### Calculated minimum direct gap, formation energy and mean nearest-neighbour distance of crystals that contain molybdenum

For 8 crystals that contain molybdenum, the table lists the minimum direct gap, formation energy and mean nearest-neighbour distance as computed with PBE+rVV10L. I ran all calculations in VASP.

| crystal | minimum direct gap (eV) | formation energy (eV/atom) | mean nearest-neighbour distance (Å) |
|---|---|---|---|
| WMoTe2Se2 (P-6m2) | 0.46 | -0.34 | 2.64 |
| Mo2Te3Se (P3m1) | 0.85 | -0.35 | 2.67 |
| Mo2TeSe3 (P3m1) | 1.05 | -0.55 | 2.57 |
| WMoTe2Se2 (P3m1) | 1.14 | -0.36 | 2.61 |
| MoTeSe (P-3m1) | 1.24 | -0.44 | 2.61 |
| Mo2SeS3 (P3m1) | 1.26 | -0.89 | 2.43 |
| WMoS4 (P-6m2) | 1.49 | -0.93 | 2.41 |
| MoSeS (P-3m1) | 1.55 | -0.81 | 2.45 |

I find the largest mean nearest-neighbour distance for Mo2Te3Se and the smallest for WMoS4, at 2.67 Å and 2.41 Å respectively. A larger mean nearest-neighbour distance mostly goes along with a higher formation energy in this set. An exception is found for Mo2Te3Se and WMoTe2Se2 (P-6m2): the mean nearest-neighbour distance of Mo2Te3Se is larger (2.67 Å against 2.64 Å), yet its formation energy is lower (-0.35 eV/atom against -0.34 eV/atom).